# Calculated band gaps for crystals that contain phosphorus

Calculated band gaps of 10 crystals that contain phosphorus. Method GLLB-SC, program GPAW. Structures were relaxed beforehand with r2SCAN. Mean atomic mass follows from the formula, not from the calculations.

```
crystal,band gap (eV),mean atomic mass (u)
B2AsP (P-4m2),1.60,31.88
AlGa2P3 (Cm),2.46,43.23
P3N5 (Imm2),4.96,20.37
HfPN3 (Amm2),2.42,50.30
SrP2C (R-3m),1.86,40.39
ZrPN3 (Amm2),2.13,32.84
BaMg2P2 (P-3m1),2.45,49.58
Sr3P4 (Fdd2),1.88,55.25
Al3InP4 (Amm2),2.50,39.96
Mg4PBr5 (P-62m),4.56,52.77
```

Band gap shows no clear dependence on mean atomic mass among these crystals. P3N5 tops the table in band gap with 4.96 eV, and B2AsP comes last with 1.60 eV.